The table below lists the transverse speed of sound, elastic constant C33 and shear modulus of 9 crystals that contain boron, calculated with PET-OMat-S in UPET 0.3.1.

\begin{tabular}{lrrrr}
\hline
crystal & structure & transverse speed of sound (km/s) & C33 (GPa) & shear modulus (GPa) \\
\hline
BaSiBH & P3m1 & 3.484 & 94 & 55 \\
YAg2B2C & I4/mmm & 1.980 & 235 & 27 \\
AlB3As2P2 & R3m & 4.104 & 244 & 65 \\
TbCoAgB2 & I-4m2 & 2.885 & 265 & 75 \\
ScNi3B2 & P6/mmm & 4.110 & 343 & 109 \\
TiB & I4\_1/amd & 6.008 & 385 & 166 \\
GaB2PN2 & I-4m2 & 5.956 & 390 & 152 \\
WB & I4\_1/amd & 3.349 & 534 & 173 \\
Al3GaB2N6 & P3m1 & 5.159 & 535 & 102 \\
\hline
\end{tabular}

- The highest shear modulus here is that of WB, 173 GPa, and the lowest is found for YAg2B2C, 27 GPa.
- If the crystals are compared in pairs, the one with the higher elastic constant C33 usually also has the higher shear modulus.
- Al3GaB2N6 and TiB go against this tendency. The elastic constant C33 is higher for Al3GaB2N6 (535 GPa) than for TiB (385 GPa), whereas the shear modulus of Al3GaB2N6, 102 GPa, is lower than that of TiB, 166 GPa.
- The elastic constant C33 hardly distinguishes WB from Al3GaB2N6, with 534 GPa against 535 GPa. The shear modulus, by contrast, is 173 GPa for WB and 102 GPa for Al3GaB2N6.